This table holds calculated values, not measured ones: the density of states near the Fermi level and Fermi velocity of 12 elemental crystals, obtained with PBEsol in FLEUR. For the structures themselves I relied on a prior relaxation with PBE.

\begin{tabular}{lrrr}
\hline
crystal & structure & DOS within 0.2 eV of the Fermi level (states/eV per atom) & mean Fermi velocity (×10⁵ m/s) \\
\hline
Sc & fcc & 1.96 & 2.61 \\
Cr & fcc & 1.84 & 3.20 \\
Co & fcc & 1.18 & 3.72 \\
Nb & hcp & 1.40 & 4.60 \\
Ru & fcc & 1.10 & 6.68 \\
Li & fcc & 0.50 & 7.96 \\
Cu & fcc & 0.31 & 10.67 \\
Mg & fcc & 0.47 & 11.45 \\
Sn & I4\_1/amd & 0.50 & 12.39 \\
Sn & Imma & 0.49 & 12.39 \\
Ag & C2/m & 0.27 & 13.84 \\
Cd & fcc & 0.38 & 14.65 \\
\hline
\end{tabular}

A higher density of states near the Fermi level usually goes with a lower Fermi velocity here. The tendency does not hold for Sn (I4_1/amd) and Cu. The density of states near the Fermi level of Sn (I4_1/amd) is 0.50 states/eV per atom and that of Cu is 0.31 states/eV per atom, but the Fermi velocity of Sn (I4_1/amd), 12.39 ×10⁵ m/s, is higher than the 10.67 ×10⁵ m/s of Cu. The density of states near the Fermi level ranges from 0.27 states/eV per atom for Ag to 1.96 states/eV per atom for Sc.